Results for point defects in crystals that contain silicon: density of states near the Fermi level, distance to the site's neighbours and change in volume per atom

This table lists the density of states near the Fermi level, distance to the site's neighbours and change in volume per atom of 16 point defects in crystals that contain silicon, as calculated with rev-vdW-DF2 in CP2K.

```
crystal      crystal structure                                                               defect  DOS within 0.4 eV of the Fermi level (states/eV per atom)  mean distance to neighbours (Å)  change in volume (%)
ZrHfTa2Si4                Pmm2                        25% Nb, +2% biaxial strain in the (001) plane                                                       0.49                           2.8833                  0.00
TiTaSiGe                  Pmm2                                                               25% Al                                                       0.52                           2.8266                 -0.19
TiSi                      Cmmm                                                               25% Hf                                                       0.62                           2.8153                  5.85
Pd2SiGe                 Pmn2_1                                                               25% In                                                       0.28                           2.8095                  2.02
PtSi                      Pnma                                                               25% Zr                                                       0.48                           2.8075                  7.28
TiSiGe                    Imm2                                                             11.1% Al                                                       0.57                           2.8018                  0.06
ZrSi2                     Cmcm                                           Nb-doped, cell of 30 atoms                                                       0.29                           2.7790                 -1.02
YTiSi                   P4/nmm                                                                25% V                                                       1.04                           2.7342                 -1.89
HfVSi                   P4/nmm                                                             12.5% Zr                                                       0.48                           2.7311                  0.31
WMoSi3Ge                  P4mm                      16.7% Zn, +2% biaxial strain in the (001) plane                                                       0.37                           2.7121                  1.83
NbSi2                   P6_222                                                              16.7% V                                                       0.34                           2.6736                 -2.08
NiSi2                   I4/mmm                   12.5% Au, −0.75% biaxial strain in the (001) plane                                                       0.31                           2.5129                  3.89
SiGe5Sn4                   R3m                                                                20% N                                                       0.28                           2.4339                 -6.88
Si5Sn                    P-3m1                                                                10% P                                                       0.13                           2.3588                 -0.60
Si3C                     P-4m2  Ga-doped, +1.2% biaxial strain in the (001) plane, cell of 32 atoms                                                       0.16                           2.3330                  0.96
Si5Ge3Sn3C5                 Pm                                                                20% B                                                       0.12                           1.9228                  1.50
```

With 1.04 states/eV per atom, YTiSi with 25% V has the highest density of states near the Fermi level listed, while Si5Ge3Sn3C5 with 20% B has the lowest at 0.12 states/eV per atom. Distance to the site's neighbours and density of states near the Fermi level tend to rise together here: a higher density of states near the Fermi level mostly comes with a larger distance to the site's neighbours.

Not every pair follows this. For HfVSi with 12.5% Zr, the density of states near the Fermi level is higher than for Pd2SiGe with 25% In (0.48 states/eV per atom against 0.28 states/eV per atom), but the distance to the site's neighbours is smaller (2.7311 Å against 2.8095 Å). Similarly, the density of states near the Fermi level of YTiSi with 25% V (1.04 states/eV per atom) is higher than that of ZrHfTa2Si4 with 25% Nb (0.49 states/eV per atom), and yet the distance to the site's neighbours of YTiSi with 25% V, 2.7342 Å, is smaller than the 2.8833 Å of ZrHfTa2Si4 with 25% Nb.